### Bulk modulus, transverse speed of sound and shear modulus for a set of crystals of space group Pm

The table below lists the bulk modulus, transverse speed of sound and shear modulus of 16 crystals of space group Pm. All values were calculated with MACE-MPA-0 in MACE 0.3.16.

```
crystal       bulk modulus (GPa)  transverse speed of sound (km/s)  shear modulus (GPa)
ZrSi2SnO8                 214.80                              4.62                112.1
Zr6HfTaSi8                156.07                              3.91                104.5
NbPt4MoSi6                184.40                              2.85                 85.0
HfTi2TaO8                 173.28                              3.38                 79.0
HfNb2NiSi4                183.65                              3.13                 72.5
TiPtRu2Si4                160.26                              2.99                 71.4
Si4GePbN8                 141.47                              3.69                 67.9
CoPt3Si2Ge2               172.76                              2.34                 63.8
NiPd3Si2Ge2               128.92                              2.56                 52.9
ReMo3Sb2S4                 79.65                              2.62                 50.6
YGaIn2N4                  107.10                              2.50                 37.3
Al6As4PN                   83.89                              3.15                 34.0
Zr3Si3N8                  126.27                              2.67                 28.8
Ga7InAs8                   59.66                              2.37                 28.7
AlGaIn3As2P3               66.23                              2.52                 28.5
In3SbAsP                   49.92                              1.95                 19.6
```

The shear modulus is highest for ZrSi2SnO8 (112.1 GPa) and lowest for In3SbAsP (19.6 GPa). Looking down the table, one sees that the shear modulus mostly follows the bulk modulus: crystals with a higher bulk modulus usually have a higher shear modulus. A comparison of HfNb2NiSi4 with Zr6HfTaSi8 runs against this tendency: HfNb2NiSi4 has a higher bulk modulus (183.65 GPa against 156.07 GPa), and yet its shear modulus, 72.5 GPa, is lower than the 104.5 GPa of Zr6HfTaSi8. The 4 crystals that contain arsenic have a mean shear modulus of 27.7 GPa, compared with 68.8 GPa for the remaining crystals.